**Notes on Young's modulus, transverse speed of sound and elastic constant C13 of crystals of space group P-6m2**

Below are the Young's modulus, transverse speed of sound and elastic constant C13 for 16 crystals of space group P-6m2. All values are my own calculations, done with MACE-MPA-0 in MACE 0.3.16.

```
crystal     Young's modulus (GPa)  transverse speed of sound (km/s)  C13 (GPa)
Ti4CrAlN2                   230.7                              4.38      77.22
CuRu3                       318.6                              3.31     156.47
Lu3YZr4Hf8                  102.1                              1.97      42.42
GdGaGe                      114.3                              2.42      48.80
TaCo4Mo                     225.1                              2.73     155.15
TaNb4C2N3                   330.3                              3.68     214.14
ScAlGa2O6                   153.2                              3.48      83.22
PtRu7                       464.3                              3.71     183.67
KSr2AsCl2                    28.7                              1.90       5.87
Fe2SiGe                     227.2                              3.72      76.04
Sc3Mn3Sn2                    58.2                              1.97      22.79
Nb4VC2N3                    370.6                              4.32     232.78
Cr3WN4                      343.6                              3.78     178.02
GaFe2Si                     191.3                              3.49      64.19
Ru6WMo                      416.1                              3.57     212.14
BaLiBi                       33.2                              1.52      13.19
```

I get the highest Young's modulus for PtRu7, at 464.3 GPa, and the lowest Young's modulus for KSr2AsCl2, at 28.7 GPa. As a rule in this table, a higher Young's modulus goes together with a higher elastic constant C13. An exception is Ti4CrAlN2: its Young's modulus is higher than that of TaCo4Mo (230.7 GPa against 225.1 GPa), yet its elastic constant C13 is lower (77.22 GPa against 155.15 GPa).